In this section I turn to 18 crystals with the rutile structure. Their density and lattice parameter a, as listed below, come from calculations with SevenNet-l3i5 that I carried out in SevenNet. The mean atomic mass is derived from the formula of each crystal and not from the calculations.

```json
[
  {"crystal": "RuSn2", "density (g/cm³)": 7.76, "mean atomic mass (u)": 113, "a (Å)": 6.5840},
  {"crystal": "PbO2", "density (g/cm³)": 9.03, "mean atomic mass (u)": 80, "a (Å)": 5.0310},
  {"crystal": "PtO2", "density (g/cm³)": 10.99, "mean atomic mass (u)": 76, "a (Å)": 4.5945},
  {"crystal": "TaO2", "density (g/cm³)": 9.81, "mean atomic mass (u)": 71, "a (Å)": 4.9918},
  {"crystal": "CaBr2", "density (g/cm³)": 3.20, "mean atomic mass (u)": 67, "a (Å)": 6.8584},
  {"crystal": "Zr2N", "density (g/cm³)": 6.65, "mean atomic mass (u)": 65, "a (Å)": 5.4417},
  {"crystal": "NbS2", "density (g/cm³)": 4.23, "mean atomic mass (u)": 52, "a (Å)": 6.0657},
  {"crystal": "SnF2", "density (g/cm³)": 4.45, "mean atomic mass (u)": 52, "a (Å)": 5.5478},
  {"crystal": "SnO2", "density (g/cm³)": 6.61, "mean atomic mass (u)": 50, "a (Å)": 4.8304},
  {"crystal": "RhO2", "density (g/cm³)": 6.89, "mean atomic mass (u)": 45, "a (Å)": 4.5585},
  {"crystal": "TiS2", "density (g/cm³)": 3.11, "mean atomic mass (u)": 37, "a (Å)": 5.9012},
  {"crystal": "Ti2N", "density (g/cm³)": 4.88, "mean atomic mass (u)": 37, "a (Å)": 4.9598},
  {"crystal": "GeO2", "density (g/cm³)": 5.95, "mean atomic mass (u)": 35, "a (Å)": 4.4803},
  {"crystal": "ZnF2", "density (g/cm³)": 4.68, "mean atomic mass (u)": 34, "a (Å)": 4.7974},
  {"crystal": "VF2", "density (g/cm³)": 3.72, "mean atomic mass (u)": 30, "a (Å)": 4.9019},
  {"crystal": "MnO2", "density (g/cm³)": 4.95, "mean atomic mass (u)": 29, "a (Å)": 4.4521},
  {"crystal": "SiO2", "density (g/cm³)": 4.14, "mean atomic mass (u)": 20, "a (Å)": 4.2332},
  {"crystal": "MgH2", "density (g/cm³)": 1.43, "mean atomic mass (u)": 9, "a (Å)": 4.5174}
]
```

The largest lattice parameter a in the table belongs to CaBr2 and the smallest to SiO2. There is a tendency, though not a strict one, for the lattice parameter a to increase with the mean atomic mass. A counterexample: PtO2 (mean atomic mass 76 u, lattice parameter a 4.5945 Å) and TiS2 (mean atomic mass 37 u, lattice parameter a 5.9012 Å). The mean atomic mass of PtO2 is higher, yet its lattice parameter a is smaller.